The table lists band gap and ionisation energy for 6 films with (010) faces, calculated with PBE in SIESTA 5.4.2. Geometries come from a prior relaxation with r2SCAN.

```
crystal          crystal structure   film  band gap (eV)  ionisation energy (eV)
AlIn2SbAs2(010)               Imm2  4.3 Å          1.111                   4.595
HfSnO4(010)                 P2_1/c  7.2 Å          2.342                   7.541
Cd2HgSeS2(010)                  Cm  8.3 Å          1.477                   5.801
AlGaO3(010)                     Cc  8.4 Å          3.140                   7.015
Ba2TaBiO6(010)                C2/m  9.1 Å          0.963                   4.059
Al4GaSb4As(010)                 Cm  4.3 Å          1.562                   5.019
```

Where the ionisation energy is higher, the band gap is mostly larger as well. Compared with AlGaO3(010), HfSnO4(010) has the higher ionisation energy (7.541 eV against 7.015 eV), yet its band gap of 2.342 eV is smaller than the 3.140 eV of AlGaO3(010). HfSnO4(010) has the highest ionisation energy (7.541 eV), Ba2TaBiO6(010) the lowest ionisation energy (4.059 eV).